Crystals of three elements: band gaps

The band gaps shown for these 10 crystals of three elements come from revPBE calculations run in GPAW. The crystal structures were relaxed with r2SCAN beforehand. The column of mean atomic mass is taken from the formula of each crystal.

| crystal | structure | band gap (eV) | mean atomic mass (u) |
|---|---|---|---|
| HfTa2C3 | P-3m1 | 0.00 | 96.07 |
| Pt2IN | P-4m2 | 0.00 | 132.77 |
| Si3Sn6Pb | Cm | 0.00 | 100.37 |
| Ta2NbC3 | P-3m1 | 0.00 | 81.81 |
| LaPd2As2 | I4/mmm | 0.00 | 100.32 |
| CdPbSe2 | P-4m2 | 0.86 | 119.39 |
| GaAlAs2 | R3m | 1.00 | 61.64 |
| HfWO5 | I4mm | 1.61 | 63.19 |
| WGeO4 | P2/c | 2.02 | 53.41 |
| ZrSnO4 | Pnc2 | 3.23 | 45.66 |

Where the mean atomic mass is higher, the band gap is usually smaller. Compared with HfTa2C3, CdPbSe2 has the higher mean atomic mass (119.39 u against 96.07 u) and still the larger band gap (0.86 eV against 0.00 eV).

Calculations with revPBE usually give band gaps smaller than the measured ones.